For 10 crystals that contain tungsten we calculated the minimum direct gaps with optB88-vdW, using CP2K. The results are collected in the table below. Before these calculations, all structures had been relaxed with PBE+D3(BJ). The mean atomic mass in the table is not a calculated result. It follows directly from the formula.

```
crystal    structure  minimum direct gap (eV)  mean atomic mass (u)
WS2         P6_3/mmc                     1.85                    83
WSeS             R3m                     1.82                    98
W3MoS8          Imm2                     1.55                    75
WTeS          P6_3mc                     1.52                   114
WMoTeS3         P3m1                     1.32                    84
W3MoSe4S4         Pm                     1.21                    91
W4Se7S            Cm                     1.21                   110
WMo3Se8         Imm2                     1.18                    92
W3MoSe4S4       Pmm2                     1.03                    91
W2Mo2Se7S       P3m1                     0.77                    95
```

No clear trend links mean atomic mass to minimum direct gap in this set of crystals. The minimum direct gap spans a range from 0.77 eV for W2Mo2Se7S up to 1.85 eV for WS2. The mean minimum direct gap is 1.18 eV among the 6 crystals that contain molybdenum and 1.60 eV among those that do not.